The following table reports calculated lattice thermal conductivity at 300 K, formation energy and volume per atom for 14 crystals that contain aluminium. The calculations were made with PET-OMat-S, and UPET was used throughout.

| crystal | lattice thermal conductivity at 300 K (W/(m K)) | formation energy (eV/atom) | volume per atom (Å³) |
|---|---|---|---|
| ScAlN2 (P3m1) | 51 | −1.488 | 12.6 |
| Al3P2N (Cmc2_1) | 51 | −0.800 | 16.6 |
| InAlN2 (Pmc2_1) | 62 | −0.676 | 13.1 |
| Al3GaAs2P2 (P-4m2) | 41 | −0.496 | 22.2 |
| AlGa2In2N5 (I-4m2) | 72 | −0.432 | 13.1 |
| GaAlAs2 (I-42d) | 32 | −0.405 | 23.7 |
| AlGaInAs3 (P3m1) | 16 | −0.319 | 25.6 |
| Al2In3As5 (I-4m2) | 13 | −0.315 | 27.0 |
| Al3Sb2As (I-4m2) | 28 | −0.233 | 27.9 |
| AlGa2Sb2P (I-4m2) | 17 | −0.178 | 26.9 |
| AlIn2BiAs2 (Cm) | 4 | −0.162 | 30.5 |
| Al5InSb6 (P3m1) | 13 | −0.127 | 31.2 |
| Al2In3Sb5 (R3m) | 9 | −0.108 | 33.9 |
| NaAlSi (half-Heusler) | 7 | 0.077 | 20.7 |

The lattice thermal conductivity at 300 K ranges from 4 W/(m K) for AlIn2BiAs2 to 72 W/(m K) for AlGa2In2N5. The lattice thermal conductivity at 300 K generally decreases as the formation energy increases. Where the formation energy is higher, the lattice thermal conductivity at 300 K is for the most part lower.

Compare AlGa2In2N5 and ScAlN2: the formation energy is higher for AlGa2In2N5 (−0.432 eV/atom against −1.488 eV/atom), whereas the lattice thermal conductivity at 300 K of AlGa2In2N5 is higher (72 W/(m K) against 51 W/(m K)). This does not follow the tendency. Al3Sb2As and AlGaInAs3 also run counter to the general trend: with −0.233 eV/atom against −0.319 eV/atom, Al3Sb2As has the higher formation energy, while its lattice thermal conductivity at 300 K (28 W/(m K)) is higher than that of AlGaInAs3 (16 W/(m K)). Averaged over the 4 crystals that contain nitrogen, the lattice thermal conductivity at 300 K amounts to 59 W/(m K). For the others, the average is 18 W/(m K).